The table below lists the minimum optical phonon frequency, Debye temperature, shear modulus and maximum zone-centre phonon frequency without LO shift of 12 crystals that contain magnesium, which I calculated with MACE-MPA-0 in MACE.

| crystal | structure | min. optical phonon at Γ (cm⁻¹) | elastic Debye temperature (K) | shear modulus (GPa) | max. phonon at Γ, no LO shift (cm⁻¹) |
|---|---|---|---|---|---|
| MgHf2O5 | Cmcm | 61 | 416 | 63 | 682 |
| MgTl2N2 | R-3m | 44 | 241 | 32 | 448 |
| Mg2Al3GaO8 | Cm | 134 | 617 | 61 | 780 |
| MgAl4CuO8 | F-43m | 157 | 727 | 86 | 725 |
| Mg3ZnGe2O8 | R-3m | 128 | 647 | 85 | 695 |
| MgZn4S5 | I-4m2 | 61 | 337 | 28 | 372 |
| Mg4TeS3 | P3m1 | 39 | 276 | 15 | 363 |
| MgBe3O4 | I-42m | 328 | 940 | 96 | 762 |
| MgScGaO4 | R3m | 114 | 576 | 63 | 618 |
| MgZn4S5 | I-4 | 93 | 336 | 27 | 328 |
| YMg2PO6 | Cc | 92 | 469 | 38 | 859 |
| MgZn2TeS2 | Imm2 | 46 | 253 | 19 | 313 |

I get the highest shear modulus for MgBe3O4, at 96 GPa, and the lowest shear modulus for Mg4TeS3, at 15 GPa. As a rule in this table, a higher Debye temperature goes together with a higher shear modulus. One pair that does not fit is Mg4TeS3 (Debye temperature 276 K, shear modulus 15 GPa) and MgTl2N2 (Debye temperature 241 K, shear modulus 32 GPa). The Debye temperature of Mg4TeS3 is higher, and still its shear modulus is lower.